Computed shear modulus, elastic constant C33 and elastic constant C13 in crystals that contain copper

The table below lists the shear modulus, elastic constant C33 and elastic constant C13 of 16 crystals that contain copper. I calculated all values with MACE-MPA-0 in MACE 0.3.16.

<table>
<tr><th>crystal</th><th>structure</th><th>shear modulus (GPa)</th><th>C33 (GPa)</th><th>C13 (GPa)</th></tr>
<tr><td>Al2CoCu</td><td>R3m</td><td>45.5</td><td>216.55</td><td>81</td></tr>
<tr><td>Cu4GeP10</td><td>R3m</td><td>32.6</td><td>150.88</td><td>36</td></tr>
<tr><td>AlCuO2</td><td>R3m</td><td>32.8</td><td>116.31</td><td>81</td></tr>
<tr><td>ScGaCu2O4</td><td>R-3m</td><td>45.5</td><td>341.44</td><td>90</td></tr>
<tr><td>NiCu2Ag</td><td>P4mm</td><td>45.5</td><td>147.43</td><td>114</td></tr>
<tr><td>Ta2CuHgO6</td><td>R32</td><td>50.5</td><td>238.83</td><td>109</td></tr>
<tr><td>CoCuSn</td><td>P6_3/mmc</td><td>36.9</td><td>251.92</td><td>57</td></tr>
<tr><td>ScGaCu2O4</td><td>P-3m1</td><td>45.5</td><td>347.09</td><td>89</td></tr>
<tr><td>Co3Cu3Sb2</td><td>P-4m2</td><td>52.1</td><td>201.67</td><td>113</td></tr>
<tr><td>AlCu9Pt2</td><td>P4/mmm</td><td>50.2</td><td>163.40</td><td>132</td></tr>
<tr><td>GaInCo2Cu2</td><td>P-6m2</td><td>46.5</td><td>247.80</td><td>62</td></tr>
<tr><td>NiCuIr2</td><td>I4/mmm</td><td>96.6</td><td>288.14</td><td>215</td></tr>
<tr><td>SmYCuO4</td><td>I4mm</td><td>56.5</td><td>236.70</td><td>70</td></tr>
<tr><td>Sc3CuSe2S3</td><td>P-62m</td><td>8.4</td><td>46.57</td><td>31</td></tr>
<tr><td>Co2CuW</td><td>P3m1</td><td>62.3</td><td>270.04</td><td>94</td></tr>
<tr><td>FeCo3Cu3Mo</td><td>P-4m2</td><td>78.0</td><td>231.20</td><td>137</td></tr>
</table>

Crystals with a higher elastic constant C13 mostly have a higher shear modulus as well. There are exceptions, such as NiCu2Ag and SmYCuO4: NiCu2Ag has the higher elastic constant C13 (114 GPa against 70 GPa), yet its shear modulus is lower (45.5 GPa against 56.5 GPa).

Another pair that breaks the pattern is AlCu9Pt2 and Co2CuW. Of the two, AlCu9Pt2 has the higher elastic constant C13 (132 GPa against 94 GPa), but its shear modulus of 50.2 GPa is lower than the 62.3 GPa found for Co2CuW. The shear modulus ranges from 8.4 GPa for Sc3CuSe2S3 up to 96.6 GPa for NiCuIr2. If I take only the 3 crystals that contain scandium, the mean shear modulus is 33.1 GPa. Without them it is 52.8 GPa.